Band gaps of crystals of space group I4mm

For 11 crystals of space group I4mm, the band gaps were calculated with optB86b-vdW using VASP 6.6.1, and the results are collected in the table below. Note on method: the structures were relaxed with PBE ahead of, and independently of, the calculations reported here. Mean atomic masses are included for reference. They are fixed by the composition and do not come from the calculations.

| crystal | band gap (eV) | mean atomic mass (u) |
|---|---|---|
| SrTi2PbO6 | 2.064 | 48.65 |
| Ba2Pd4SbAsP2 | 0.000 | 95.90 |
| SnP | 0.000 | 74.84 |
| TaSbO5 | 1.796 | 54.67 |
| Rb2TaNbO6 | 1.931 | 54.08 |
| BaTi2SnO6 | 1.516 | 44.78 |
| CeNi2SiGe | 0.000 | 71.64 |
| BaSrTi2O6 | 1.799 | 41.67 |
| BaCaTi2O6 | 2.080 | 36.91 |
| WSiGe | 0.000 | 94.85 |
| BaTi2PbO6 | 2.105 | 53.63 |

Crystals with a higher mean atomic mass tend, on the whole, to have a smaller band gap. An exception is Rb2TaNbO6 compared with BaTi2SnO6: although the mean atomic mass of Rb2TaNbO6 is higher (54.08 u against 44.78 u), its band gap is larger (1.931 eV against 1.516 eV). Splitting the table, the 7 entries that contain oxygen average 1.899 eV in band gap, compared with 0.000 eV for the others.